### Data set: mean nearest-neighbour distance and lattice parameter b of crystals of space group P2_1 that contain ruthenium

The data set covers 6 crystals of space group P2_1 that contain ruthenium. For each of them the mean nearest-neighbour distance and lattice parameter b were calculated in GPAW with PBE, and the results are listed in the table.

```
crystal,mean nearest-neighbour distance (Å),b (Å)
PdRuGe2,2.507,4.9406
Al2NiRu,2.464,4.7393
NiRuGe2,2.444,4.8274
Ru2SiGe,2.432,4.8162
NiRuSiGe,2.420,4.6874
NiRuSi2,2.389,4.6504
```

In general, the lattice parameter b follows the mean nearest-neighbour distance: where the mean nearest-neighbour distance is larger, the lattice parameter b is usually larger too. Set against NiRuGe2, Al2NiRu breaks the pattern: with 2.464 Å its mean nearest-neighbour distance is larger than the 2.444 Å of NiRuGe2, but with 4.7393 Å its lattice parameter b is smaller than the 4.8274 Å of NiRuGe2. Of all entries, PdRuGe2 has the largest lattice parameter b, at 4.9406 Å, while NiRuSi2 has the smallest lattice parameter b, at 4.6504 Å. The mean lattice parameter b is 4.7180 Å among the 3 crystals that contain silicon and 4.8358 Å among the rest.